# Crystals of the CsCl type: lattice parameter a and maximum zone-centre phonon frequency without LO shift

This table covers 9 crystals of the CsCl type. The columns give lattice parameter a and maximum zone-centre phonon frequency without LO shift, calculated with MACE-MPA-0 in MACE. The mean atomic mass is not a calculated result. It follows from the formula.

```
crystal  a (Å)  max. phonon at Γ, no LO shift (cm⁻¹)  mean atomic mass (u)
SrTl      4.12                                 82.12                   146
CaCd      3.85                                130.54                    76
TmCd      3.70                                101.14                   141
LuAg      3.57                                 91.05                   141
ScV       3.39                                175.82                    48
AuW       3.23                                 95.11                   190
TiRh      3.11                                138.64                    75
MnSi      2.77                                216.98                    42
BeCo      2.59                                446.71                    34
```

SrTl has the largest lattice parameter a in the table, 4.12 Å. The smallest lattice parameter a belongs to BeCo, with 2.59 Å. Sorted by maximum zone-centre phonon frequency without LO shift, the crystals show a mostly falling lattice parameter a. A crystal with a higher maximum zone-centre phonon frequency without LO shift usually has a smaller lattice parameter a. CaCd does not follow this. Its maximum zone-centre phonon frequency without LO shift is higher than that of LuAg, 130.54 cm⁻¹ against 91.05 cm⁻¹. Yet its lattice parameter a is larger: 3.85 Å against 3.57 Å.